We calculated band gap, mean nearest-neighbour distance and effective electron mass for 9 crystals that contain yttrium. The method was PBEsol. The program was VASP. The results are listed below.

| crystal | band gap (eV) | mean nearest-neighbour distance (Å) | electron mass (mₑ) |
|---|---|---|---|
| Y2C3N6 (C2/m) | 2.4 | 1.4264 | 0.78 |
| YScSi2O7 (C2/c) | 4.5 | 1.7288 | 2.48 |
| Y2ScAlO6 (I4/m) | 3.4 | 1.9770 | 0.81 |
| Y2WO6 (Ccce) | 2.7 | 1.9868 | 2.20 |
| YAl4N5 (R-3m) | 0.3 | 2.0903 | 0.46 |
| LuYO3 (P2/m) | 4.0 | 2.2246 | 0.48 |
| YCuTe2 (I-42d) | 1.0 | 2.6737 | 1.01 |
| Na3Y2InS6 (C2/m) | 1.9 | 2.7201 | 0.55 |
| LaYBr3Cl3 (P-6) | 3.4 | 2.9106 | 1.51 |

The mean nearest-neighbour distance ranges from 1.4264 Å for Y2C3N6 to 2.9106 Å for LaYBr3Cl3. Sorting by band gap gives no clear order in mean nearest-neighbour distance.